# Results for crystals of space group P4/mmm: formation energy and longitudinal speed of sound

The table lists the formation energy and longitudinal speed of sound of 10 crystals of space group P4/mmm, calculated with SevenNet-0 in SevenNet.

| crystal | formation energy (eV/atom) | longitudinal speed of sound (km/s) |
|---|---|---|
| MnCo6Pt | −0.0024 | 4.69 |
| Mg2ZrTiO6 | −2.4668 | 8.26 |
| KNaTa2O6 | −2.6877 | 7.03 |
| AlRu2Si | −0.7266 | 6.37 |
| CsLaPb2O6 | −1.5990 | 4.69 |
| ZrHfB2 | −0.3987 | 5.61 |
| MnAl2Ru | −0.5221 | 5.28 |
| ZrHfAsC | −0.5856 | 5.35 |
| Mg6InSn | −0.0942 | 3.71 |
| LaYAl2O6 | −3.2831 | 7.58 |

A higher formation energy generally goes with a lower longitudinal speed of sound. ZrHfB2 and CsLaPb2O6 depart from this. ZrHfB2 has the higher formation energy (−0.3987 eV/atom against −1.5990 eV/atom), yet its longitudinal speed of sound is higher (5.61 km/s against 4.69 km/s).